**Computed mean nearest-neighbour distance, surface energy, band gap and electron affinity of films that contain aluminium**

The following table gives calculated mean nearest-neighbour distance, surface energy, band gap and electron affinity for 16 films that contain aluminium. The calculations used r2SCAN as implemented in the unnamed code.

```json
[
  {"crystal": "AlInSbN(11-20)", "crystal structure": "P3m1", "film": "3.9 Å", "mean nearest-neighbour distance (Å)": 2.0610, "surface energy (J/m²)": 0.2, "band gap (eV)": 1.9, "electron affinity (eV)": 3.47},
  {"crystal": "TiAlBi2O6(11-20)", "crystal structure": "R-3", "film": "11.1 Å", "mean nearest-neighbour distance (Å)": 1.9196, "surface energy (J/m²)": 0.3, "band gap (eV)": 1.6, "electron affinity (eV)": 3.20},
  {"crystal": "AlInBiAs(11-20)", "crystal structure": "R3m", "film": "20.1 Å", "mean nearest-neighbour distance (Å)": 2.5702, "surface energy (J/m²)": 0.5, "band gap (eV)": 0.4, "electron affinity (eV)": 4.28},
  {"crystal": "Al3In3SbAs3P2(10-10)", "crystal structure": "P31m", "film": "18.6 Å", "mean nearest-neighbour distance (Å)": 2.4695, "surface energy (J/m²)": 0.6, "band gap (eV)": 1.4, "electron affinity (eV)": 3.77},
  {"crystal": "Al4GaSb5(11-20)", "crystal structure": "R3m", "film": "8.7 Å", "mean nearest-neighbour distance (Å)": 2.6528, "surface energy (J/m²)": 0.6, "band gap (eV)": 1.0, "electron affinity (eV)": 4.05},
  {"crystal": "Al2Ga2AsP3(010)", "crystal structure": "Cm", "film": "3.9 Å", "mean nearest-neighbour distance (Å)": 2.2981, "surface energy (J/m²)": 0.7, "band gap (eV)": 2.3, "electron affinity (eV)": 3.64},
  {"crystal": "Al2Ga3SbP4(11-20)", "crystal structure": "R3m", "film": "7.9 Å", "mean nearest-neighbour distance (Å)": 2.3636, "surface energy (J/m²)": 0.7, "band gap (eV)": 1.2, "electron affinity (eV)": 4.10},
  {"crystal": "Al4GaAs5(010)", "crystal structure": "Cm", "film": "8.0 Å", "mean nearest-neighbour distance (Å)": 2.4298, "surface energy (J/m²)": 0.8, "band gap (eV)": 1.5, "electron affinity (eV)": 4.09},
  {"crystal": "Sr3Al2O6(101)", "crystal structure": "I4/mmm", "film": "7.4 Å", "mean nearest-neighbour distance (Å)": 2.0152, "surface energy (J/m²)": 1.0, "band gap (eV)": 2.9, "electron affinity (eV)": 1.80},
  {"crystal": "ScAlN2(110)", "crystal structure": "P4/mmm", "film": "15.0 Å", "mean nearest-neighbour distance (Å)": 2.0971, "surface energy (J/m²)": 1.1, "band gap (eV)": 1.5, "electron affinity (eV)": 2.22},
  {"crystal": "AlCuO2(10-10)", "crystal structure": "P6_3/mmc", "film": "9.9 Å", "mean nearest-neighbour distance (Å)": 1.8503, "surface energy (J/m²)": 1.1, "band gap (eV)": 1.7, "electron affinity (eV)": 3.09},
  {"crystal": "NbAlO4(100)", "crystal structure": "P2_1", "film": "9.7 Å", "mean nearest-neighbour distance (Å)": 1.8609, "surface energy (J/m²)": 1.3, "band gap (eV)": 3.0, "electron affinity (eV)": 4.78},
  {"crystal": "YAlO3(11-20)", "crystal structure": "R-3c", "film": "5.3 Å", "mean nearest-neighbour distance (Å)": 1.9102, "surface energy (J/m²)": 1.4, "band gap (eV)": 4.6, "electron affinity (eV)": 1.93},
  {"crystal": "ScAlGaN3(11-20)", "crystal structure": "P3m1", "film": "4.8 Å", "mean nearest-neighbour distance (Å)": 1.8805, "surface energy (J/m²)": 1.8, "band gap (eV)": 1.7, "electron affinity (eV)": 2.87},
  {"crystal": "Sc3Al2N5(100)", "crystal structure": "C2/m", "film": "13.9 Å", "mean nearest-neighbour distance (Å)": 2.0266, "surface energy (J/m²)": 2.0, "band gap (eV)": 1.3, "electron affinity (eV)": 3.30},
  {"crystal": "AlGa2N3(100)", "crystal structure": "Imm2", "film": "4.7 Å", "mean nearest-neighbour distance (Å)": 1.8397, "surface energy (J/m²)": 2.3, "band gap (eV)": 1.7, "electron affinity (eV)": 3.85}
]
```

YAlO3(11-20) shows the largest band gap in the table (4.6 eV), while AlInBiAs(11-20) shows the smallest band gap (0.4 eV). Crystals with a larger band gap generally have a smaller mean nearest-neighbour distance. Take Al2Ga2AsP3(010) and TiAlBi2O6(11-20). The band gap of Al2Ga2AsP3(010) is larger, 2.3 eV against 1.6 eV, but its mean nearest-neighbour distance, 2.2981 Å, is larger than that of TiAlBi2O6(11-20), 1.9196 Å.